**Ionisation energy and minimum direct gap of films with (110) faces, calculated values**

The following table holds 10 films with (110) faces together with their ionisation energy and minimum direct gap, all calculated by me with HSEsol in VASP. Before these calculations, I relaxed the crystal structures with r2SCAN.

| crystal | crystal structure | film | ionisation energy (eV) | minimum direct gap (eV) |
|---|---|---|---|---|
| HfSi2C3(110) | Cmc2_1 | 9.9 Å | 4.09 | 1.407 |
| ZnSnSb2(110) | I-42d | 8.9 Å | 4.94 | 1.130 |
| CdSiBi2(110) | I-42d | 4.6 Å | 4.94 | 0.821 |
| SiGe(110) | zinc blende | 3.9 Å, H-capped | 5.46 | 2.852 |
| CuI(110) | zinc blende | 19.0 Å | 5.68 | 2.727 |
| MgSiAs2(110) | I-42d | 10.5 Å | 5.68 | 1.596 |
| AlAs(110) | zinc blende | 8.0 Å | 5.89 | 2.338 |
| InCuSe2(110) | I-42d | 6.1 Å | 5.91 | 1.924 |
| Ta2O5(110) | C2/c | 9.1 Å | 7.64 | 4.442 |
| BiVO4(110) | I4_1/amd | 5.2 Å | 8.85 | 4.692 |

Crystals with a larger minimum direct gap mostly have a higher ionisation energy as well. Not every pair follows this. For SiGe(110) the minimum direct gap is 2.852 eV and for InCuSe2(110) it is 1.924 eV, so SiGe(110) has the larger minimum direct gap, yet the ionisation energy of SiGe(110), 5.46 eV, is lower than that of InCuSe2(110), 5.91 eV. The 4 crystals that contain silicon have a mean minimum direct gap of 1.669 eV. For the others the mean is 2.876 eV. I find the largest minimum direct gap for BiVO4(110) (4.692 eV) and the smallest for CdSiBi2(110) (0.821 eV).